## Table of change in volume per atom, substitution energy and density of states near the Fermi level for point defects in crystals that contain aluminium

Using VASP 6.6.1 with PBE, we computed change in volume per atom, substitution energy and density of states near the Fermi level for 11 point defects in crystals that contain aluminium. The values follow.

| crystal | crystal structure | defect | change in volume (%) | substitution energy (eV) | DOS within 0.4 eV of the Fermi level (states/eV per atom) |
|---|---|---|---|---|---|
| Al3Ag | C2/m | Ge-doped, cell of 36 atoms | 0.231 | 0.39 | 0.358 |
| Ta2NbAl9 | Fmmm | W-doped, cell of 36 atoms | -0.655 | 0.75 | 0.196 |
| BaCaAl8 | Cmmm | Cs-doped, cell of 40 atoms | 0.606 | 1.98 | 0.287 |
| SrAl2Si2 | P-3m1 | Ba-doped, cell of 30 atoms | 1.334 | 0.22 | 0.153 |
| TiAl5CoMo | P4/mmm | V-doped, cell of 32 atoms | -0.192 | 0.19 | 0.776 |
| TiTaAl6 | P4/mmm | Pb-doped, cell of 32 atoms | 2.315 | 2.45 | 0.306 |
| TaAlB4 | Pmmm | Si-doped, cell of 24 atoms | 1.363 | 2.12 | 0.200 |
| ZrAl3 | I4/mmm | Cd-doped, cell of 32 atoms | 1.161 | 0.83 | 0.277 |
| AlMo3 | Pm-3n | Ru-doped, cell of 32 atoms | 0.213 | 1.73 | 0.624 |
| ZnAl3 | Cu3Au type | Cu-doped, cell of 32 atoms | -1.221 | -0.14 | 0.395 |
| NbAl6Mo | P4/mmm | Ge-doped, cell of 32 atoms | 0.411 | 0.92 | 0.385 |

Crystals whose substitution energy is higher tend to have a larger change in volume per atom as well. One case against the tendency is Ru-doped AlMo3 versus Ba-doped SrAl2Si2: substitution energy 1.73 eV against 0.22 eV, but change in volume per atom 0.213 % against 1.334 %, so the change in volume per atom of Ru-doped AlMo3 is smaller. The change in volume per atom spans from -1.221 % for Cu-doped ZnAl3 to 2.315 % for Pb-doped TiTaAl6. Neutral defects only. Atoms are exchanged with the pure elements.